The table below lists the band gaps I have calculated so far for 12 crystals that contain selenium, using mBJ in VASP 6.6.1. The crystal structures used here had already been relaxed with PBE before I ran these calculations. The mean atomic mass column is taken from the formulas and not from any of the runs.

\begin{tabular}{lrr}
\hline
crystal & mean atomic mass (u) & band gap (eV) \\
\hline
ZnSeO4 (Pnma) & 34.72 & 4.360 \\
Mg3ZnSeS3 (Amm2) & 39.18 & 3.736 \\
Mg2Zn3SeS4 (R3m) & 45.20 & 3.313 \\
Mg2Cd3SeS4 (R3m) & 59.31 & 2.955 \\
SiSe2 (I-42d) & 62.01 & 3.056 \\
Mg2Zn2TeSe3 (Fmm2) & 67.99 & 2.841 \\
Ag3BSe3 (R-3c) & 81.62 & 1.144 \\
Mg2Hg3SeS4 (R3m) & 85.76 & 1.346 \\
Ge2Sb2Se5 (Cm) & 87.07 & 0.165 \\
MgSn4Te2Se3 (Cm) & 99.13 & 0.564 \\
Cd5HgTe2SeS3 (Pm) & 99.42 & 1.171 \\
CdHgSeS (R3m) & 106.01 & 0.893 \\
\hline
\end{tabular}

As far as I can see, the band gap tends to run against the mean atomic mass: where the mean atomic mass is higher, the band gap is usually smaller. I note an exception in Cd5HgTe2SeS3 compared with Ge2Sb2Se5: its mean atomic mass is higher (99.42 u versus 87.07 u), while its band gap is larger (1.171 eV versus 0.165 eV). For the series Mg2Zn3SeS4 3.313 eV, Mg2Cd3SeS4 2.955 eV, Mg2Hg3SeS4 1.346 eV, in which a single element moves down its group, each step gives a smaller value of band gap.

These results do not establish that all of the crystals can be made. Some of them exist so far only on paper.